## Crystals of three elements: calculated volume per atom and maximum atomic spin moment

The volume per atom and maximum atomic spin moment of 15 crystals of three elements were calculated with PBE, using VASP 6.6.1, and are collected in the table.

```
crystal     structure  volume per atom (Å³)  max. spin moment of an atom (μB)
Gd3TiC          Pm-3m                  25.1                              6.98
MnAl2Pb3         R-3c                  24.8                              4.03
Mn4Sb3As        P-6m2                  19.3                              3.26
Mn4Pt2C         Fd-3m                  13.2                              3.19
Mn6NiGe4         R-3m                  13.5                              2.38
FeCo2C           Pnma                   9.3                              2.12
Fe2W3C         P4_132                  12.8                              2.05
MgAl12Co16      I-43m                  12.4                              1.41
Y3Co6Sb5         Pmmn                  18.6                              1.24
TiIn3N4         Pm-3m                  12.4                              0.78
CoGeSb           Pbca                  17.9                              0.00
YV4Al8         I4/mmm                  16.6                              0.00
FeAs2P2          C2/c                  16.7                              0.00
BaNi5Sb3         Cmcm                  18.6                              0.00
Mg3TiNi2        Fd-3m                  16.3                              0.00
```

No clear relation between volume per atom and maximum atomic spin moment is apparent in this table. Gd3TiC (25.1 Å³) and MnAl2Pb3 (24.8 Å³) are nearly matched in volume per atom. Their maximum atomic spin moment, by contrast, is 6.98 μB and 4.03 μB, respectively.